Here are 15 crystals that contain silicon. Their densities of states near the Fermi level were calculated with PBE in CP2K. The structures were relaxed with PBEsol beforehand. Only the mean atomic mass is not a calculated value. It follows from the formula.

```
crystal      structure  DOS within 0.2 eV of the Fermi level (states/eV per atom)  mean atomic mass (u)
CaNi2Si2        I4/mmm                                                        0.6                    43
WSiGe           P4/nmm                                                        0.2                    95
HfSi         rock salt                                                        0.3                   103
SiGe2Sn            R3m                                                        0.0                    73
Pd3Ir3Si2Ge        P-6                                                        0.7                   114
NbFeCoSi         F-43m                                                        0.3                    59
Lu2Al2SiGe        Imm2                                                        0.2                    84
W3Si4Ge2          Fmm2                                                        0.1                    90
CaZrCo4Si4        C2/m                                                        0.5                    48
CoRu5Si2Ge        Amm2                                                        0.8                    77
Pd2Pt2SiGe       P-6m2                                                        0.6                   117
YFe2Si2         I4/mmm                                                        0.9                    51
Pd3Pt2RuSi3         Pm                                                        0.4                    99
CoNi2PtSi4          Pm                                                        0.3                    60
BaSi              Cmcm                                                        0.3                    83
```

There is no clear relation between the mean atomic mass and the density of states near the Fermi level in this table. YFe2Si2 has the highest density of states near the Fermi level (0.9 states/eV per atom), SiGe2Sn the lowest (0.0 states/eV per atom).